The following table holds results for 7 crystals of four elements, namely their effective electron mass and band gap. These were computed with SCAN+rVV10 in VASP. The calculations start from structures that were relaxed earlier with HSE06. Unlike the other columns, the mean atomic mass needs no calculation, since it is fixed by the formula alone.

```
crystal      structure  electron mass (mₑ)  band gap (eV)  mean atomic mass (u)
Li2HgSiSe4        Ama2               0.141            1.4                    70
Li2HgSiSe4        Aem2               0.269            2.0                    70
Cs2AgBiCl6       Fm-3m               0.367            2.1                    80
MgZn2CdS4        I-42m               0.206            2.5                    49
Zn4SiGe3O12         R3               0.271            2.8                    35
Sr2ScBiO6          R-3               0.618            2.8                    53
Zn4Si3GeO12         R3               0.317            3.8                    31
```

Of the crystals in the table, Zn4Si3GeO12 has the largest band gap, at 3.8 eV, and Li2HgSiSe4 (Ama2) has the smallest, at 1.4 eV. As a general tendency, the mean atomic mass and the band gap move in opposite directions: crystals whose mean atomic mass is higher usually have a smaller band gap. Li2HgSiSe4 (Ama2) and Cs2AgBiCl6 are one counterexample. The mean atomic mass of Cs2AgBiCl6 (80 u) is higher than that of Li2HgSiSe4 (Ama2) (70 u), but the band gap of Cs2AgBiCl6 (2.1 eV) is larger than that of Li2HgSiSe4 (Ama2) (1.4 eV).